## Calculated density of states near the Fermi level, density and mean nearest-neighbour distance for crystals of the CsCl type

We calculated the density of states near the Fermi level, density and mean nearest-neighbour distance of 6 crystals of the CsCl type. The method was rMS-RPBEl. The program was VASP. The results are collected in the table below. The column with the mean atomic mass needs no calculation. You can get it from the formula alone.

```
crystal  DOS within 0.2 eV of the Fermi level (states/eV per atom)  density (g/cm³)  mean nearest-neighbour distance (Å)  mean atomic mass (u)
IrSi                                                         1.138            13.85                                 2.58                 110.2
YBi                                                          1.033             8.41                                 3.37                 148.9
MnSi                                                         0.963             6.46                                 2.40                  41.5
YSb                                                          0.797             6.37                                 3.29                 105.3
YAs                                                          0.468             5.91                                 3.10                  81.9
YP                                                           0.368             4.70                                 3.02                  59.9
```

Let us start with the density of states near the Fermi level. IrSi has the highest density of states near the Fermi level in the table, at 1.138 states/eV per atom. YP has the lowest, at 0.368 states/eV per atom. Here the two orders agree completely. Each crystal takes the same place when sorted by density of states near the Fermi level as when sorted by density. In YP 0.368 states/eV per atom, YAs 0.468 states/eV per atom, YSb 0.797 states/eV per atom, YBi 1.033 states/eV per atom, the other elements stay the same. Only one element moves down a group. The density of states near the Fermi level goes up at every step of this series.